The table below lists the Young's modulus and static permittivity of 10 crystals that contain sodium, calculated with PBE in VASP. The mean atomic mass follows from the formula alone and is not computed.

```
crystal            Young's modulus (GPa)  mean atomic mass (u)  static relative permittivity
NaZrTiBiO6 (Cm)                    61.14                    47                         18.75
Na2LiAlF6 (Fm-3m)                  84.25                    19                         26.91
NaLiN2O6 (R-3)                     44.25                    15                          6.82
Na2LiRh3O6 (C2/m)                 154.82                    38                         25.21
Na3CuI4 (P-43m)                     8.20                    80                          5.03
Na3CuBr4 (P-43m)                    9.93                    57                          4.80
Na3BrCl2 (Immm)                    33.19                    37                          6.92
Na2BrCl (P4/mmm)                   31.93                    40                          8.02
Na3AgI4 (P-43m)                     7.66                    86                          4.77
Na3CuCl4 (P-43m)                   11.95                    34                          4.53
```

At one end of the static permittivity range stands Na2LiAlF6 with 26.91. At the other end stands Na3CuCl4 with 4.53. Crystals with a higher static permittivity tend to have a higher Young's modulus as well. Compare Na3CuI4 and Na3CuCl4: the static permittivity is 5.03 for Na3CuI4 and 4.53 for Na3CuCl4, so Na3CuI4 has the higher static permittivity. Its Young's modulus, however, is lower: 8.20 GPa against 11.95 GPa. Split the table into the 3 crystals that contain lithium and the rest. The mean static permittivity is 19.65 for the first group and 7.55 for the second.